For each of 10 crystals of two elements, the workflow calculated the static permittivity and minimum optical phonon frequency with AM05, using VASP 6.6.1. The results are collected in the following table.

\begin{tabular}{lrr}
\hline
crystal & static relative permittivity & min. optical phonon at Γ (cm⁻¹) \\
\hline
MgTe (wurtzite) & 7.9 & 39 \\
CaCl2 (fluorite) & 10.8 & 147 \\
MgS (NiAs type) & 13.6 & 172 \\
BeO (P4\_2/mnm) & 6.9 & 183 \\
SrF2 (fluorite) & 7.6 & 204 \\
GeN2 (Pa-3) & 15.4 & 217 \\
CaF2 (fluorite) & 8.6 & 238 \\
SiO2 (Pa-3) & 14.6 & 321 \\
Li2S (antifluorite) & 7.6 & 324 \\
Li2O (antifluorite) & 7.6 & 432 \\
\hline
\end{tabular}

No clear connection between the minimum optical phonon frequency and the static permittivity can be seen in these results. Among all entries, Li2O shows the highest minimum optical phonon frequency and MgTe the lowest minimum optical phonon frequency, with values of 432 cm⁻¹ and 39 cm⁻¹ respectively. The crystals SiO2 and Li2S have nearly the same minimum optical phonon frequency (321 cm⁻¹ and 324 cm⁻¹) but clearly different values of static permittivity, 14.6 and 7.6 respectively.